Cadmium-doped crystals: calculated substitution energy and density of states near the Fermi level

I ran PBEsol calculations in VASP 6.6.1 for 9 cadmium-doped crystals and collected their substitution energy and density of states near the Fermi level in the table below.

```
crystal    crystal structure                      defect  substitution energy (eV)  DOS within 0.4 eV of the Fermi level (states/eV per atom)
ZnCu7                   P2/m  Cd-doped, cell of 32 atoms                      0.66                                                       0.30
LaTl3             Cu3Au type  Cd-doped, cell of 32 atoms                      0.24                                                       0.45
Al3CoCuIr               P4mm  Cd-doped, cell of 24 atoms                      1.55                                                       0.31
CaNiH3      cubic perovskite  Cd-doped, cell of 35 atoms                      2.88                                                       0.16
FeBi2                 I4/mcm  Cd-doped, cell of 24 atoms                     -0.19                                                       0.90
Hf4Al3                P6/mmm  Cd-doped, cell of 28 atoms                      0.80                                                       0.51
RuBiO3                   R3c  Cd-doped, cell of 30 atoms                      0.12                                                       0.62
Ti2Zn                 I4/mmm  Cd-doped, cell of 27 atoms                      0.55                                                       0.91
Al3InAs4              I4/mmm  Cd-doped, cell of 32 atoms                      0.74                                                       0.42
```

I find the highest density of states near the Fermi level for Cd-doped Ti2Zn, 0.91 states/eV per atom, and the lowest density of states near the Fermi level for Cd-doped CaNiH3, 0.16 states/eV per atom. Crystals with a higher density of states near the Fermi level tend to have a lower substitution energy, though not in every case. An example against the trend: Cd-doped Hf4Al3 has a higher density of states near the Fermi level than Cd-doped ZnCu7, 0.51 states/eV per atom compared with 0.30 states/eV per atom, and still a higher substitution energy, 0.80 eV compared with 0.66 eV.

The defects are neutral, and their energies are for atoms exchanged with the pure elements.